**Calculated mean nearest-neighbour distance, shear modulus and Poisson's ratio for crystals that contain lead**

Listed here are 16 crystals that contain lead together with their mean nearest-neighbour distance, shear modulus and Poisson's ratio. The values were computed with PET-MAD-S 1.6 in UPET 0.3.1.

| crystal | structure | mean nearest-neighbour distance (Å) | shear modulus (GPa) | Poisson's ratio |
|---|---|---|---|---|
| SnPb5TeSe5 | P3m1 | 3.10 | 22.1 | 0.29 |
| NaSiPb | P6_3/mmc | 3.02 | 10.7 | 0.37 |
| Pb5SeS4 | R-3m | 3.00 | 26.3 | 0.29 |
| Sn2Pb2SeS3 | P4/mmm | 2.97 | 27.1 | 0.29 |
| Pb6TeSe2S3 | C2/m | 2.93 | 22.2 | 0.25 |
| Pd2Pb3 | P-3m1 | 2.93 | 12.9 | 0.41 |
| CsPbCl2F | Cmmm | 2.84 | 11.7 | 0.28 |
| Y3Ag3Si2Pb | P-6 | 2.83 | 45.0 | 0.27 |
| Ta2SnPbS4 | P-3m1 | 2.58 | 26.1 | 0.33 |
| Cd2SnPbP4 | I-4 | 2.55 | 24.9 | 0.32 |
| Si4Ge4Sn3Pb | P1 | 2.48 | 30.9 | 0.27 |
| Si3Ge4Pb | Cm | 2.44 | 37.9 | 0.26 |
| LaPb2PS6 | C2/m | 2.44 | 12.0 | 0.39 |
| ZnBePb2As4 | Ama2 | 2.41 | 32.5 | 0.26 |
| SiPbP2 | P3m1 | 2.36 | 9.2 | 0.30 |
| K2SnPbH6 | P4/mmm | 2.36 | 14.1 | 0.27 |

The values of the mean nearest-neighbour distance and of the Poisson's ratio appear unrelated in this table. NaSiPb and Pb5SeS4 have nearly the same mean nearest-neighbour distance (3.02 Å and 3.00 Å) but clearly different values of Poisson's ratio (0.37 and 0.29).